Crystals of the NiAs type: degree of spin polarisation near the Fermi level, volume per atom and lattice parameter c

Here are 9 crystals of the NiAs type. The degree of spin polarisation near the Fermi level, volume per atom and lattice parameter c in each row come from r2SCAN calculations run in VASP.

```
crystal  degree of spin polarisation (%)  volume per atom (Å³)  c (Å)
CrTe                                99.9                23.778  6.439
CrAs                                87.7                16.999  5.960
CoPd                                74.8                13.117  8.519
CoPt                                65.7                13.409  8.514
CoAg                                44.8                14.385  9.185
FeGe                                24.1                13.613  6.728
MnBi                                21.5                24.350  6.095
MnAs                                12.4                17.348  5.711
CoRu                                 6.7                12.455  8.328
```

Crystals with a larger lattice parameter c mostly have a smaller volume per atom. Compare CoAg and CoRu. The lattice parameter c of CoAg is larger, 9.185 Å against 8.328 Å, but its volume per atom is larger: 14.385 Å³ against 12.455 Å³. CrTe against CrAs is another exception. CrTe has the larger lattice parameter c, 6.439 Å against 5.960 Å, yet its volume per atom is larger: 23.778 Å³ against 16.999 Å³. The volume per atom ranges from 12.455 Å³ for CoRu up to 24.350 Å³ for MnBi.